The data set covers 9 films with (010) faces. For each of them the table gives the minimum direct gap, electron affinity and ionisation energy, calculated with PBEsol in SIESTA 5.4.2. I took the crystal structures as relaxed with PBE and did not relax them again.

| crystal | crystal structure | film | minimum direct gap (eV) | electron affinity (eV) | ionisation energy (eV) |
|---|---|---|---|---|---|
| ZrHfO4(010) | Pc | 5.3 Å | 3.82 | 3.28 | 7.102 |
| SiGeO4(010) | P2_1/c | 4.4 Å | 3.00 | 5.65 | 8.610 |
| YTaO4(010) | P2/c | 5.5 Å | 4.56 | 2.93 | 7.493 |
| Ge2SiN4(010) | P2_1/m | 4.6 Å | 0.48 | 5.51 | 5.974 |
| YInB2N4(010) | Cm | 7.2 Å | 1.16 | 3.08 | 4.213 |
| Sc2TiSiO7(010) | Cm | 8.8 Å | 3.80 | 2.49 | 6.271 |
| ZrTiO4(010) | P2_12_12 | 5.1 Å | 2.87 | 3.72 | 6.587 |
| AlBN2(010) | Cm | 6.8 Å | 1.92 | 2.72 | 4.617 |
| AlIn4SbP4(010) | Cm | 8.4 Å | 1.27 | 3.83 | 5.095 |

The minimum direct gap ranges from 0.48 eV for Ge2SiN4(010) up to 4.56 eV for YTaO4(010). Crystals with a higher ionisation energy mostly have a larger minimum direct gap as well. This does not hold for SiGeO4(010) and ZrHfO4(010): SiGeO4(010) has the higher ionisation energy of the two, 8.610 eV against 7.102 eV, and still the smaller minimum direct gap, 3.00 eV against 3.82 eV. The 5 crystals that contain oxygen have a mean minimum direct gap of 3.61 eV, the others one of 1.21 eV.